**Computed values of band gap and ionisation energy for films that contain aluminium**

Calculations with PBE0@PBE in GPAW 26.7.0 were carried out for 13 films that contain aluminium, and the resulting band gap and ionisation energy are tabulated below. The crystal structures had been relaxed with PBEsol before these calculations were made.

```
crystal         crystal structure                     film  band gap (eV)  ionisation energy (eV)
AlBN2(100)                 Pmn2_1                    9.9 Å           4.78                    6.35
TaAlO4(001)                  C2/m                   18.5 Å           6.45                    8.53
AlGa2As3(010)                Imm2                   18.1 Å           2.18                    5.80
InAlN2(110)                 I-42d                    5.0 Å           2.51                    6.29
Al2Ge2O7(001)                C2/c                   13.7 Å           6.08                    9.66
AlInO3(10-10)            P6_3/mmc                   11.3 Å           3.68                    7.21
Al4GeO8(001)                 C2/m                   22.7 Å           4.68                    8.36
AlN(001)                        –  10 Å, Al at the surface           5.11                    5.99
Al3GaO6(11-20)                R-3                    9.7 Å           5.69                    9.11
AlInS3(11-20)                 R3c                    6.3 Å           2.95                    7.16
AlTlAsP(11-20)               P3m1                    4.1 Å           3.11                    6.39
AlGa2Sb3(010)                Imm2                   19.5 Å           1.72                    5.23
GaAl3N4(100)               Pmn2_1                    4.7 Å           3.80                    6.69
```

On the whole, a larger band gap is accompanied by a higher ionisation energy, though some exceptions occur. An exception to this is found in AlN(001) and AlInS3(11-20). The band gap of AlN(001) is larger (5.11 eV against 2.95 eV), yet its ionisation energy is lower, at 5.99 eV compared with 7.16 eV. The same is observed for AlBN2(100) relative to AlInO3(10-10): with 4.78 eV against 3.68 eV, the band gap of AlBN2(100) is larger, and yet its ionisation energy is lower, at 6.35 eV compared with 7.21 eV. The 5 crystals that contain oxygen have a mean ionisation energy of 8.57 eV, whereas the mean for the others is 6.24 eV. The highest ionisation energy in the table is found for Al2Ge2O7(001), at 9.66 eV, and the lowest ionisation energy for AlGa2Sb3(010), at 5.23 eV.